### Screening point defects in crystals that contain nitrogen by maximum atomic spin moment and gap between filled and empty levels

This screening covered 13 point defects in crystals that contain nitrogen. Their maximum atomic spin moment and gap between filled and empty levels were computed with HSEsol in the unnamed plane-wave code and are collected in the table. Before these calculations, all structures were relaxed with a different method, r2SCAN.

\begin{tabular}{lrrrr}
\hline
crystal & crystal structure & defect & max. spin moment of an atom (μB) & gap between filled and empty levels (eV) \\
\hline
Li2PNO2 & Cmc2\_1 & N interstitial, cell of 49 atoms & 0.208 & 2.7 \\
Sc2GaIn2N5 & Cm & N interstitial, cell of 31 atoms & 0.201 & 1.6 \\
BeSiN2 & Pna2\_1 & Bi-doped, cell of 64 atoms & 0.196 & 1.4 \\
YGaIn2N4 & Cm & Ga vacancy, cell of 31 atoms & 0.627 & 1.0 \\
SiGeSnN4 & P2\_1/m & 16.7\% B & 0.464 & 1.0 \\
AlGa7N8 & Cm & Si-doped, cell of 48 atoms & 0.175 & 0.9 \\
ScInN2 & Pmn2\_1 & Sc vacancy, cell of 31 atoms & 0.702 & 0.7 \\
YScInN3 & I4mm & C-doped, cell of 30 atoms & 0.550 & 0.7 \\
Y2ScInN4 & Cm & 25\% Ba & 0.435 & 0.5 \\
Th2BrN2Cl & P2\_1/m & Te-doped, cell of 24 atoms & 0.455 & 0.5 \\
Al5In3N8 & Pm & Ti-doped, cell of 32 atoms & 0.660 & 0.4 \\
Si3N4 & P6\_3/m & N vacancy (site 2 of 2), cell of 41 atoms & 0.051 & 0.0 \\
Si5GeN8 & I-4 & 10\% In & 0.098 & 0.0 \\
\hline
\end{tabular}

The maximum atomic spin moment and the gap between filled and empty levels appear to vary independently here.